Listed here are 9 point defects in crystals that contain gallium together with their distance to the site's neighbours and change in volume per atom, as calculated in GPAW at the PBEsol level.

```
crystal     crystal structure                      defect  mean distance to neighbours (Å)  change in volume (%)
Al2GaInS6                  R3  Hg-doped, cell of 30 atoms                            2.675                 2.659
LiGaSe2                Pna2_1  Br-doped, cell of 32 atoms                            2.648                 1.592
GaAlAs2                  P3m1  Sn-doped, cell of 32 atoms                            2.636                 2.008
Ga2InAs3                I-4m2  Sn-doped, cell of 30 atoms                            2.630                 1.064
CaGaGe               P6_3/mmc  As-doped, cell of 36 atoms                            2.591                 0.294
Al2GaAs3                 P3m1   S-doped, cell of 24 atoms                            2.471                -0.291
GaSb              zinc blende  Ge-doped, cell of 32 atoms                            2.459                -1.405
AlGaInAs3                  Pm  Zn-doped, cell of 24 atoms                            2.449                -0.487
LiGa2CuSe4                I-4  Si-doped, cell of 32 atoms                            2.436                 0.476
```

The distance to the site's neighbours and the change in volume per atom tend to go up and down together across the table. Si-doped LiGa2CuSe4 does not follow this pattern: its change in volume per atom is larger than that of S-doped Al2GaAs3 (0.476 % against -0.291 %), yet its distance to the site's neighbours is smaller (2.436 Å against 2.471 Å). The distance to the site's neighbours ranges from 2.436 Å for Si-doped LiGa2CuSe4 to 2.675 Å for Hg-doped Al2GaInS6.